For 11 crystals that contain molybdenum, the elastic constant C33, elastic constant C13 and bulk modulus below were calculated with PET-MAD-S 1.6 in UPET. The formula alone fixes the mean atomic mass, so it is not a result of the calculations.

```
crystal     structure  C33 (GPa)  C13 (GPa)  mean atomic mass (u)  bulk modulus (GPa)
W3MoS12        P4/mmm      239.5      54.08                 64.51                 116
W2MoSi3Ge3       I4mm      422.7      80.54                 85.09                 183
Ta2Mo5         I4/mmm      313.3     108.86                120.24                 178
HfMoCN           P3m1      539.8     126.76                 75.11                 268
Ti2TaMo3       P4/mmm      222.3     131.61                 94.09                 164
Hf3MoC4          R-3m      417.4     140.37                 84.93                 246
TaW2MoN4         P3m1      582.8     171.28                 87.58                 296
HfMoSiN           R3m      338.9     184.62                 79.13                 189
RuMoN2           R-3m      359.7     196.24                 56.26                 283
Ti2MoCN2         P3m1      412.4     197.69                 38.62                 269
ZrMoN2          P-3m1      531.3     222.73                 53.80                 262
```

Crystals with a higher elastic constant C13 mostly have a higher bulk modulus. ZrMoN2 breaks this tendency: its elastic constant C13 is higher than that of TaW2MoN4 (222.73 GPa against 171.28 GPa), yet its bulk modulus is lower (262 GPa against 296 GPa). Likewise, HfMoSiN has a higher elastic constant C13 than HfMoCN, 184.62 GPa compared with 126.76 GPa, and still its bulk modulus is lower, 189 GPa compared with 268 GPa.